For 7 crystals that contain aluminium we have calculated the band gaps with PBE0, using VASP 6.6.1, and the results are collected in the following table. All crystal structures had first been relaxed with PBEsol, and the calculations were then carried out on those structures. Only the mean atomic mass stands apart from the calculated values, because it is determined by the formula.

```
crystal     structure  band gap (eV)  mean atomic mass (u)
GaAlAs2         P-4m2            2.5                 61.64
Al2AsP             Cm            2.8                 39.96
Al3AsP2            Cc            2.9                 36.30
ScAlGaInO6         Cm            5.4                 35.25
AlCuO2       P6_3/mmc            4.2                 30.63
Sc2AlGaN4        Imm2            2.6                 30.33
ScAl2GaN4        P4mm            2.6                 28.08
```

Comparing the band gap with the mean atomic mass, we find no clear pattern connecting the two for these crystals. The band gap ranges from 2.5 eV for GaAlAs2 up to 5.4 eV for ScAlGaInO6.